## Calculated minimum direct gaps for crystals of space group Cm

We calculated the minimum direct gaps of 13 crystals of space group Cm with HSE06 in VASP, and the table collects the results. The structures used here had first been relaxed with PBEsol. The mean atomic mass was obtained from the chemical formula rather than from the calculations.

```
crystal      mean atomic mass (u)  minimum direct gap (eV)
Hf4TeSe7                    116.2                     0.62
Mg2ZnPbTe4                  103.9                     2.21
Ge5Te2Se2S                   80.8                     0.54
ScAl2InO6                    31.0                     5.32
Al4InSb5                     83.2                     1.91
Ga4Sb2AsP                    78.5                     1.05
Sc2Al3Ga2N7                  29.2                     3.86
HfTi3O8                      37.5                     4.56
Ge3PbSe4                     92.6                     0.56
ScAl4GaN6                    25.6                     4.81
Al4GaInN6                    31.4                     3.63
Al2GaAs2P                    50.8                     2.28
Ba3HfAl2O8                   55.2                     4.63
```

A larger minimum direct gap tends to go with a lower mean atomic mass in this table. For Mg2ZnPbTe4 and Ge5Te2Se2S, the minimum direct gap is 2.21 eV and 0.54 eV, and the mean atomic mass is 103.9 u and 80.8 u. Here the crystal with the larger minimum direct gap has the higher mean atomic mass, against the tendency. Ba3HfAl2O8 and Al4GaInN6 also do not follow the rule. Judged by minimum direct gap, Ba3HfAl2O8 ranks above Al4GaInN6 (4.63 eV against 3.63 eV), whereas its mean atomic mass is higher than that of Al4GaInN6, at 55.2 u compared with 31.4 u. Averaged over the 3 crystals that contain selenium, the minimum direct gap is 0.57 eV. For the remaining crystals the mean is 3.43 eV.